## Volume per atom and Poisson's ratio of crystals that contain titanium

Each of the 12 crystals that contain titanium in this table has its volume per atom and Poisson's ratio from a PBE calculation run in the unnamed plane-wave code.

| crystal | volume per atom (Å³) | Poisson's ratio |
|---|---|---|
| TiBeCo2 (Heusler) | 10.9 | 0.2687 |
| TiO2 (P3_121) | 20.1 | 0.4002 |
| Mg2TiGeO6 (R3) | 10.3 | 0.2804 |
| HfTiSiGe (Pmma) | 17.0 | 0.3583 |
| TiAlNi2 (Heusler) | 12.8 | 0.3255 |
| TiO2 (P2_1/c) | 10.0 | 0.2360 |
| BaNaTiBiO6 (F-43m) | 13.7 | 0.2883 |
| HfTiMo2C4 (C2/m) | 10.8 | 0.2276 |
| BaSrTi2O6 (Fm-3m) | 12.6 | 0.2341 |
| TiPN3 (Amm2) | 13.0 | 0.3405 |
| TiNbSi2 (Pmmm) | 15.3 | 0.3108 |
| Ba2TiPbO6 (P4mm) | 14.9 | 0.2440 |

As a rule, though not without exceptions, the Poisson's ratio is higher where the volume per atom is larger. The rule does not hold for every pair. BaSrTi2O6 has a larger volume per atom than Mg2TiGeO6 (12.6 Å³ against 10.3 Å³), yet a lower Poisson's ratio (0.2341 against 0.2804). Averaged over the 3 crystals that contain barium, the Poisson's ratio comes to 0.2555. For the others it is 0.3053. Across the table, Poisson's ratios run from 0.2276 for HfTiMo2C4 to 0.4002 for TiO2 (P3_121). The volume per atom of TiAlNi2 is 12.8 Å³, almost that of BaSrTi2O6, 12.6 Å³. Their Poisson's ratios, 0.3255 and 0.2341, are clearly apart.